**The change in volume per atom and distance to the site's neighbours of tin-doped crystals from calculation**

The table lists the change in volume per atom and distance to the site's neighbours of 13 tin-doped crystals. All values were calculated with SevenNet-0 in SevenNet 0.13.0.

```
crystal	crystal structure	defect	change in volume (%)	mean distance to neighbours (Å)
Ti5Al2C3	R-3m	Sn-doped, cell of 40 atoms	0.7	3.009
AlGaInSb3	Cm	Sn-doped, cell of 24 atoms	0.6	2.918
W	bcc	Sn-doped, cell of 54 atoms	0.4	2.800
Al2In3As5	Imm2	Sn-doped, cell of 30 atoms	0.3	2.693
AlCuSe2	I-42d	Sn-doped, cell of 32 atoms	1.4	2.583
In2O3	R-3c	Sn-doped, cell of 30 atoms	0.3	2.148
InN	zinc blende	Sn-doped, cell of 32 atoms	-0.7	2.109
NbFeO4	I-4m2	Sn-doped, cell of 48 atoms	1.2	2.097
NbGaO4	C2/m	Sn-doped, cell of 36 atoms	2.1	2.083
Al3GaO6	R3	Sn-doped, cell of 40 atoms	3.3	2.075
AlFe2O4	spinel	Sn-doped, cell of 28 atoms	4.2	1.996
C	Ia-3	Sn-doped, cell of 32 atoms	8.4	1.974
LaVO4	I4_1/amd	Sn-doped, cell of 36 atoms	1.8	1.966
```

- No crystal in the table exceeds the distance to the site's neighbours of Sn-doped Ti5Al2C3, which is 3.009 Å. None falls below that of Sn-doped LaVO4, which is 1.966 Å.
- The distance to the site's neighbours and the change in volume per atom tend to move in opposite directions. This holds for most entries.
- Compare Sn-doped Ti5Al2C3 with Sn-doped InN. Sn-doped Ti5Al2C3 has the larger distance to the site's neighbours of the two, 3.009 Å against 2.109 Å. Its change in volume per atom is still larger, 0.7 % against -0.7 %. This pair is an exception.
- The distance to the site's neighbours is almost equal for Sn-doped AlFe2O4 and Sn-doped C, at 1.996 Å and 1.974 Å. The change in volume per atom is not. It is 4.2 % for Sn-doped AlFe2O4 and 8.4 % for Sn-doped C.
- Taken together, the 6 crystals that contain oxygen average 2.061 Å in distance to the site's neighbours. The remaining crystals average 2.584 Å.